Using MACE with MACE-MPA-0, we calculated the density, minimum optical phonon frequency and maximum zone-centre phonon frequency without LO shift for 9 crystals of space group I4/mmm. The table shows what came out.

| crystal | density (g/cm³) | min. optical phonon at Γ (cm⁻¹) | max. phonon at Γ, no LO shift (cm⁻¹) |
|---|---|---|---|
| Mg2CuCl2O2 | 3.302 | -125.85 | 760.33 |
| CsO2 | 3.741 | 92.68 | 1175.78 |
| Sr2Mg3As2O2 | 4.274 | 87.17 | 496.09 |
| MgIn2 | 5.697 | 46.52 | 172.60 |
| SmMn2Si2 | 6.445 | 142.24 | 341.33 |
| HfGa2Co2 | 9.868 | 48.08 | 291.99 |
| Ag3Pd | 10.359 | 107.89 | 162.51 |
| Mn2Au | 11.146 | 84.44 | 165.99 |
| Pd2Pt | 14.600 | 104.35 | 189.38 |

Pd2Pt has the highest density here, 14.600 g/cm³, while Mg2CuCl2O2 has the lowest density, 3.302 g/cm³. Crystals with a higher maximum zone-centre phonon frequency without LO shift mostly have a lower density. The tendency does not hold everywhere. Compare HfGa2Co2 and MgIn2: the maximum zone-centre phonon frequency without LO shift is 291.99 cm⁻¹ for HfGa2Co2 and 172.60 cm⁻¹ for MgIn2, while the density is 9.868 g/cm³ for HfGa2Co2 and 5.697 g/cm³ for MgIn2, so the density of HfGa2Co2 is higher. Likewise, Pd2Pt has a higher maximum zone-centre phonon frequency without LO shift than Ag3Pd (189.38 cm⁻¹ and 162.51 cm⁻¹, respectively), while its density is higher (14.600 g/cm³ against 10.359 g/cm³). Taking only the 3 crystals that contain oxygen, we get a mean density of 3.772 g/cm³. The other crystals give 9.686 g/cm³. When a phonon frequency in this table has a minus sign, it is an imaginary frequency. That is a sign that the structure, as given, is not stable.